# Crystals that contain silicon: minimum direct gap and volume per atom

Below are 11 crystals that contain silicon with their minimum direct gap and volume per atom, all calculated with PBEsol using GPAW.

```json
[
  {"crystal": "Si3GeC4 (Cm)", "minimum direct gap (eV)": 2.675, "volume per atom (Å³)": 10.78},
  {"crystal": "SiTeO4 (Cmmm)", "minimum direct gap (eV)": 0.762, "volume per atom (Å³)": 10.94},
  {"crystal": "Si5PbC6 (Cm)", "minimum direct gap (eV)": 1.020, "volume per atom (Å³)": 11.49},
  {"crystal": "ScInSi2O7 (C2)", "minimum direct gap (eV)": 3.610, "volume per atom (Å³)": 11.82},
  {"crystal": "Zr2HfSiO8 (C222)", "minimum direct gap (eV)": 3.424, "volume per atom (Å³)": 12.60},
  {"crystal": "Si2CN4 (Aea2)", "minimum direct gap (eV)": 4.311, "volume per atom (Å³)": 13.43},
  {"crystal": "SiGeSn2O8 (C2)", "minimum direct gap (eV)": 2.659, "volume per atom (Å³)": 15.68},
  {"crystal": "SnSiO4 (Cc)", "minimum direct gap (eV)": 3.260, "volume per atom (Å³)": 16.59},
  {"crystal": "SiO2 (Fd-3m)", "minimum direct gap (eV)": 5.439, "volume per atom (Å³)": 17.40},
  {"crystal": "MgSiP2 (I-42d)", "minimum direct gap (eV)": 1.145, "volume per atom (Å³)": 20.77},
  {"crystal": "SiGe3 (P-6m2)", "minimum direct gap (eV)": 0.223, "volume per atom (Å³)": 22.16}
]
```

The volume per atom ranges from 10.78 Å³ for Si3GeC4 to 22.16 Å³ for SiGe3. Here the minimum direct gap does not follow the volume per atom in any clear pattern. The mean volume per atom is 11.90 Å³ among the 3 crystals that contain carbon and 15.99 Å³ among the rest.